What follows is a table of band gaps for 20 crystals of space group Fm-3m, computed with VASP at the r2SCAN+rVV10 level. The crystal structures used here had already been relaxed with r2SCAN before these calculations were run. The mean atomic mass is included for reference and comes from the formula, not from the calculations.

| crystal | band gap (eV) | mean atomic mass (u) |
|---|---|---|
| SrCaTi2O6 | 2.26 | 31.9 |
| ScZrAl6 | 0.00 | 37.3 |
| Ca2ZrSnO6 | 4.43 | 38.6 |
| Sr2CrGeO6 | 0.00 | 39.6 |
| Sr2CrSnO6 | 0.00 | 44.2 |
| Ti6AlSnC2 | 0.00 | 45.7 |
| La2CrNiO6 | 0.00 | 48.5 |
| SrTi2PbO6 | 2.30 | 48.7 |
| AlFe6SnC2 | 0.00 | 50.5 |
| Cs2NaYCl6 | 5.63 | 59.0 |
| Ba2HfTiO6 | 2.89 | 59.7 |
| Cs2GeCl6 | 2.62 | 61.2 |
| Ba2ScBiO6 | 2.31 | 62.5 |
| Ba6GeO8 | 0.92 | 68.3 |
| Zr6AlSnC2 | 0.00 | 71.7 |
| Cs2HfCl6 | 4.66 | 73.0 |
| Cs2WCl6 | 0.00 | 73.6 |
| K2YAgBr6 | 3.68 | 75.4 |
| Cs2PbCl6 | 1.65 | 76.2 |
| Cs2CuPbBr6 | 0.00 | 101.6 |

No clear trend connects the band gap with the mean atomic mass here. Averaged over the 4 crystals that contain aluminium, the band gap is 0.00 eV. For the remaining crystals the mean is 2.08 eV.